Ran 15 crystals of space group P3m1 in GPAW with PBEsol. The table lists the resulting formation energy, mean nearest-neighbour distance and density of states near the Fermi level. Mean atomic mass is not a calculated result. It follows from the formula.

```json
[
  {"crystal": "In2CuAg", "formation energy (eV/atom)": 0.1364, "mean nearest-neighbour distance (Å)": 2.7266, "DOS within 0.2 eV of the Fermi level (states/eV per atom)": 0.349, "mean atomic mass (u)": 100.3},
  {"crystal": "MgSiBi2", "formation energy (eV/atom)": 0.2627, "mean nearest-neighbour distance (Å)": 2.6973, "DOS within 0.2 eV of the Fermi level (states/eV per atom)": 0.459, "mean atomic mass (u)": 117.6},
  {"crystal": "InCuAg", "formation energy (eV/atom)": 0.1346, "mean nearest-neighbour distance (Å)": 2.6885, "DOS within 0.2 eV of the Fermi level (states/eV per atom)": 0.315, "mean atomic mass (u)": 95.4},
  {"crystal": "SiSn3", "formation energy (eV/atom)": 0.1187, "mean nearest-neighbour distance (Å)": 2.6568, "DOS within 0.2 eV of the Fermi level (states/eV per atom)": 0.096, "mean atomic mass (u)": 96.1},
  {"crystal": "NiAuPd2", "formation energy (eV/atom)": 0.0808, "mean nearest-neighbour distance (Å)": 2.6276, "DOS within 0.2 eV of the Fermi level (states/eV per atom)": 1.354, "mean atomic mass (u)": 117.1},
  {"crystal": "CuHgTeS", "formation energy (eV/atom)": -0.1217, "mean nearest-neighbour distance (Å)": 2.3757, "DOS within 0.2 eV of the Fermi level (states/eV per atom)": 0.430, "mean atomic mass (u)": 105.9},
  {"crystal": "In2BAs3", "formation energy (eV/atom)": 0.1713, "mean nearest-neighbour distance (Å)": 2.3562, "DOS within 0.2 eV of the Fermi level (states/eV per atom)": 0.067, "mean atomic mass (u)": 77.5},
  {"crystal": "Ni3Si5As", "formation energy (eV/atom)": -0.3635, "mean nearest-neighbour distance (Å)": 2.3291, "DOS within 0.2 eV of the Fermi level (states/eV per atom)": 0.242, "mean atomic mass (u)": 43.5},
  {"crystal": "AlIn2As2N", "formation energy (eV/atom)": -0.0509, "mean nearest-neighbour distance (Å)": 2.3201, "DOS within 0.2 eV of the Fermi level (states/eV per atom)": 0.119, "mean atomic mass (u)": 70.1},
  {"crystal": "Ge3Sn2C", "formation energy (eV/atom)": 0.4135, "mean nearest-neighbour distance (Å)": 2.2975, "DOS within 0.2 eV of the Fermi level (states/eV per atom)": 0.133, "mean atomic mass (u)": 77.9},
  {"crystal": "HfTiWC3", "formation energy (eV/atom)": -0.6432, "mean nearest-neighbour distance (Å)": 2.1903, "DOS within 0.2 eV of the Fermi level (states/eV per atom)": 0.264, "mean atomic mass (u)": 74.4},
  {"crystal": "Nb2MoCN2", "formation energy (eV/atom)": -0.9169, "mean nearest-neighbour distance (Å)": 2.1852, "DOS within 0.2 eV of the Fermi level (states/eV per atom)": 0.237, "mean atomic mass (u)": 53.6},
  {"crystal": "TaMoCO", "formation energy (eV/atom)": -0.8544, "mean nearest-neighbour distance (Å)": 2.1668, "DOS within 0.2 eV of the Fermi level (states/eV per atom)": 0.520, "mean atomic mass (u)": 76.2},
  {"crystal": "HfVWC3", "formation energy (eV/atom)": -0.4340, "mean nearest-neighbour distance (Å)": 2.1573, "DOS within 0.2 eV of the Fermi level (states/eV per atom)": 0.464, "mean atomic mass (u)": 74.9},
  {"crystal": "Si3Sn2C3", "formation energy (eV/atom)": 0.4494, "mean nearest-neighbour distance (Å)": 1.9952, "DOS within 0.2 eV of the Fermi level (states/eV per atom)": 0.207, "mean atomic mass (u)": 44.7}
]
```

Largest value of mean nearest-neighbour distance is for In2CuAg (2.7266 Å). Smallest is for Si3Sn2C3 (1.9952 Å). Sorting by mean nearest-neighbour distance roughly sorts by mean atomic mass too. A larger mean nearest-neighbour distance mostly goes with a higher mean atomic mass. One case that does not fit: Ni3Si5As against TaMoCO. The mean nearest-neighbour distance of Ni3Si5As is larger (2.3291 Å against 2.1668 Å). Its mean atomic mass is lower (43.5 u against 76.2 u). Similar mean nearest-neighbour distance, different mean atomic mass: In2BAs3 (2.3562 Å, 77.5 u) and Ni3Si5As (2.3291 Å, 43.5 u).